For 9 films with (010) faces I ran PBE calculations in Quantum ESPRESSO to get the mean nearest-neighbour distance, surface energy and work function. The values are in the table.

```
crystal,crystal structure,film,mean nearest-neighbour distance (Å),surface energy (J/m²),work function (eV)
Ba3Cd2As4(010),C2/m,7.0 Å,2.8087,0.62,3.1
TiSi(010),Cmmm,6.3 Å,2.6328,1.11,3.6
TiTaO4(010),Cmmm,6.8 Å,1.9552,0.40,4.0
VSi(010),Amm2,7.5 Å,2.4712,2.10,4.1
NbV(010),Cmmm,4.6 Å,2.5764,2.07,4.4
TaMo4(010),Fmmm,9.1 Å,2.7011,2.72,4.6
WMo(010),Cmmm,9.0 Å,2.6830,3.05,4.8
FeCo(010),P2_1/m,4.0 Å,2.3521,2.26,4.8
W4Mo(010),Fmmm,6.8 Å,2.6911,3.24,4.8
```

Of all rows, W4Mo(010) shows the highest surface energy, at 3.24 J/m². The lowest surface energy belongs to TiTaO4(010), at 0.40 J/m². On the whole the work function goes up with the surface energy, with some exceptions.

I note Ba3Cd2As4(010) as an exception. Against TiTaO4(010), it has the higher surface energy (0.62 J/m² against 0.40 J/m²), while its work function is smaller (3.1 eV against 4.0 eV). Averaged over the 3 crystals that contain molybdenum, the surface energy is 3.00 J/m². For the rest it is 1.43 J/m².